### Band gap and electron affinity for a set of films with (10-10) faces

Listed are 12 films with (10-10) faces and their band gap and electron affinity. The calculations used r2SCAN and were carried out in VASP 6.6.1. The structures come from an earlier relaxation with PBEsol.

| crystal | crystal structure | film | band gap (eV) | electron affinity (eV) |
|---|---|---|---|---|
| SiGe5C6(10-10) | P31m | 14.3 Å | 0.38 | 4.23 |
| Ge3Sn(10-10) | P-3m1 | 14.4 Å, H-capped | 0.39 | 3.97 |
| HgTe(10-10) | wurtzite | 16.0 Å | 0.44 | 4.57 |
| K2Sn2SbAs(10-10) | – | 7 Å, Sb at the surface | 0.45 | 3.01 |
| Li3P(10-10) | P6_3/mmc | 14.6 Å | 0.56 | 3.33 |
| CaLiP(10-10) | P-62m | 18.0 Å | 1.31 | 1.64 |
| InP(10-10) | wurtzite | 10.8 Å | 1.43 | 3.92 |
| ZnS(10-10) | – | 10 Å, S at the surface | 2.87 | 3.32 |
| SiC(10-10) | P6_3mc | 10.7 Å, H-capped | 2.96 | 2.24 |
| AlN(10-10) | wurtzite | 5.4 Å | 3.06 | 2.85 |
| MgO(10-10) | wurtzite | 11.4 Å | 3.48 | 2.18 |
| BaCl2(10-10) | – | 14 Å, Cl at the surface | 5.24 | 1.94 |

- In most pairs of crystals, the one with the larger band gap has the smaller electron affinity.
- AlN(10-10) and CaLiP(10-10) go against this. Although AlN(10-10) has the larger band gap of the two (3.06 eV and 1.31 eV), its electron affinity of 2.85 eV is larger than the 1.64 eV of CaLiP(10-10).
- Likewise, InP(10-10) has a larger band gap than K2Sn2SbAs(10-10) (1.43 eV against 0.45 eV), while its electron affinity is larger (3.92 eV against 3.01 eV).
- Among these crystals, HgTe(10-10) has the largest electron affinity (4.57 eV) and CaLiP(10-10) the smallest electron affinity (1.64 eV).